Point defects in crystals that contain oxygen: defect formation energy, outward shift of the neighbours, maximum gap near the Fermi level and maximum shift of a host atom

The table below lists 14 point defects in crystals that contain oxygen. For each crystal it gives the defect formation energy, outward shift of the neighbours, maximum gap near the Fermi level and maximum shift of a host atom. All values were calculated with r2SCAN in the unnamed plane-wave code.

\begin{tabular}{lrrrrrr}
\hline
crystal & crystal structure & defect & defect formation energy (eV) & mean outward shift of neighbours (Å) & max. gap near the Fermi level (eV) & max. shift of a host atom (Å) \\
\hline
InGaZnO4 & R3m & Ga-on-Zn antisite, cell of 28 atoms & 0.06 & -0.103 & 1.888 & 0.11 \\
Y3Sc2Al3O12 & Ia-3d & Y-on-Sc antisite, cell of 80 atoms & 0.66 & 0.111 & 4.874 & 0.12 \\
La5YO9 & Cm & O vacancy (site 4 of 9), cell of 44 atoms & 6.81 & 0.091 & 3.462 & 0.14 \\
Cs3NbO8 & I-42m & Cs vacancy (8-fold site), cell of 47 atoms & 4.22 & 0.080 & 3.218 & 0.15 \\
Zr2HfTiO8 & I-42m & Ti-on-Zr antisite, cell of 48 atoms & 1.52 & -0.169 & 3.561 & 0.17 \\
La2O3 & Ia-3 & O vacancy, cell of 39 atoms & 0.52 & 0.110 & 3.128 & 0.17 \\
Ga3InO6 & Cm & O vacancy (site 2 of 6), cell of 29 atoms & 4.46 & -0.191 & 2.615 & 0.20 \\
SnSiO4 & Cmmm & Si-on-Sn antisite, −1\% biaxial strain in the (001) plane, cell of 24 atoms & -2.59 & -0.168 & 2.985 & 0.22 \\
ZrHfSO3 & Pmm2 & S vacancy, cell of 23 atoms & 4.43 & -0.243 & 1.710 & 0.24 \\
Na2Cu2TeO6 & C2/m & Cu vacancy, cell of 32 atoms & 2.52 & 0.233 & 0.936 & 0.35 \\
MgZnO2 & Pmc2\_1 & Mg vacancy, cell of 31 atoms & 8.93 & 0.268 & 2.533 & 0.54 \\
Ti3PbO8 & Cmmm & O vacancy (next to 1 O, 1 Pb and 2 Ti), cell of 23 atoms & 1.39 & -0.173 & 2.012 & 0.83 \\
CaSeO4 & I4\_1/a & Se vacancy, cell of 23 atoms & 6.58 & -0.330 & 1.210 & 1.25 \\
SrTa2O6 & P4/mmm & Ta vacancy, cell of 35 atoms & 16.01 & -0.285 & 1.502 & 1.52 \\
\hline
\end{tabular}

A pattern appears when we sort by maximum shift of a host atom. As the maximum shift of a host atom becomes larger, the maximum gap near the Fermi level mostly becomes smaller. Some crystals may break the pattern. Be careful with this trend. For the Ti-on-Zr antisite in Zr2HfTiO8, the maximum shift of a host atom is 0.17 Å and the maximum gap near the Fermi level is 3.561 eV. For the Ga-on-Zn antisite in InGaZnO4, the maximum shift of a host atom is 0.11 Å and the maximum gap near the Fermi level is 1.888 eV. Here the larger maximum shift of a host atom comes with a maximum gap near the Fermi level that is larger. The maximum gap near the Fermi level is largest for the Y-on-Sc antisite in Y3Sc2Al3O12. Its value is 4.874 eV. The maximum gap near the Fermi level is smallest for the Cu vacancy in Na2Cu2TeO6. Its value is 0.936 eV.

The defects are neutral. Their energies refer to exchanging atoms with the pure elements.